## Calculated formation energy, density, volume per atom and band gap of crystals of space group R-3m that contain bromine

The table contains 9 crystals of space group R-3m that contain bromine. For each crystal it shows the formation energy, density, volume per atom and band gap, calculated with PBEsol in the unnamed code.

| crystal | formation energy (eV/atom) | density (g/cm³) | volume per atom (Å³) | band gap (eV) |
|---|---|---|---|---|
| K4PBr | -0.731 | 1.9 | 39.5 | 0.0 |
| K4BrCl3 | -1.961 | 2.3 | 31.5 | 4.5 |
| Cs3RbI2Br2 | -1.786 | 3.8 | 49.1 | 3.8 |
| Cs4ZrHfBr12 | -1.835 | 4.7 | 34.9 | 2.8 |
| Cs2WBr3Cl3 | -1.333 | 4.7 | 31.0 | 0.0 |
| Ca2AuBrO2 | -2.114 | 5.6 | 19.4 | 2.8 |
| Ag5PBr2 | -0.030 | 7.0 | 21.6 | 0.0 |
| Ag5AsBr2 | -0.002 | 7.2 | 22.2 | 0.0 |
| Ag5Br2N | 0.322 | 7.5 | 19.8 | 0.0 |

The volume per atom and the density tend to move in opposite directions: a larger volume per atom usually goes with a lower density. The tendency does not hold for Ag5AsBr2 and Ca2AuBrO2. For Ag5AsBr2, the volume per atom is 22.2 Å³ and the density is 7.2 g/cm³. For Ca2AuBrO2, they are 19.4 Å³ and 5.6 g/cm³. So Ag5AsBr2 has the larger volume per atom but the higher density. Compare the two quantities that make up density. The volume per atom is larger for Ag5AsBr2, which on its own would lower its density. The mean atomic mass, 96.8 u for Ag5AsBr2 against 64.8 u for Ca2AuBrO2, is also larger, and this effect is stronger. That is why Ag5AsBr2 is the denser of the two. The largest volume per atom in the table belongs to Cs3RbI2Br2 (49.1 Å³), and the smallest to Ca2AuBrO2 (19.4 Å³). Averaged over the 3 crystals that contain silver, the volume per atom is 21.2 Å³. Averaged over the rest, it is 34.2 Å³. Compare K4BrCl3 and Cs2WBr3Cl3. Their volumes per atom are close, 31.5 Å³ against 31.0 Å³. Their densities are not: 2.3 g/cm³ against 4.7 g/cm³. PBEsol usually gives band gaps that are smaller than measured ones. These calculations say nothing about whether every crystal listed can actually be made. Some are known only from calculations.